This table summarises the effective electron mass, effective hole mass and mean nearest-neighbour distance of 8 sheets that contain selenium. The values are not measured but were calculated with PBEsol in VASP.

```
crystal     electron mass (mₑ)  hole mass (mₑ)  mean nearest-neighbour distance (Å)
ZrSe2                    0.330            0.16                               2.6761
AgBiAs2Se6               0.109            0.22                               2.4406
Hg2Sb2Se5S               0.158            0.23                               2.4937
As4SeS5                  0.800            0.52                               2.2799
Sb2SeS2                  0.190            0.63                               2.5512
Mo4TeSe4S3               0.692            0.67                               2.4557
Mo4Te3Se4S               1.893            0.73                               2.5221
Pt4Te4Se3S               1.955            1.04                               2.5401
```

At the extremes of the table are ZrSe2, whose mean nearest-neighbour distance of 2.6761 Å is the largest mean nearest-neighbour distance listed, and As4SeS5, whose mean nearest-neighbour distance of 2.2799 Å is the smallest mean nearest-neighbour distance. In these data, knowledge of the effective electron mass gives little indication of the mean nearest-neighbour distance.